Below are 8 crystals of four elements with their mean nearest-neighbour distance and density. All values were calculated in Quantum ESPRESSO 7.5 at the PBE level.

| crystal | mean nearest-neighbour distance (Å) | density (g/cm³) |
|---|---|---|
| Sr2CdReO6 (Fm-3m) | 2.15 | 6.629 |
| La2VMnO6 (Fm-3m) | 2.10 | 6.616 |
| GaInCd2O5 (P6_3/mmc) | 2.10 | 6.435 |
| Ba4Ti5PbO15 (P4/mmm) | 2.17 | 6.369 |
| Co2NiRuSi8 (R3m) | 2.32 | 5.155 |
| AlGa3InSb5 (Imm2) | 2.72 | 5.083 |
| ScGa2B3As6 (P3m1) | 2.25 | 4.849 |
| Cs2LiInCl6 (Fm-3m) | 2.81 | 3.453 |

Sr2CdReO6 has the highest density, at 6.629 g/cm³. Cs2LiInCl6 has the lowest, at 3.453 g/cm³. In crystals whose density is higher, the mean nearest-neighbour distance is mostly smaller. Compare Sr2CdReO6 with GaInCd2O5: Sr2CdReO6 has the higher density (6.629 g/cm³ against 6.435 g/cm³) but the larger mean nearest-neighbour distance (2.15 Å against 2.10 Å).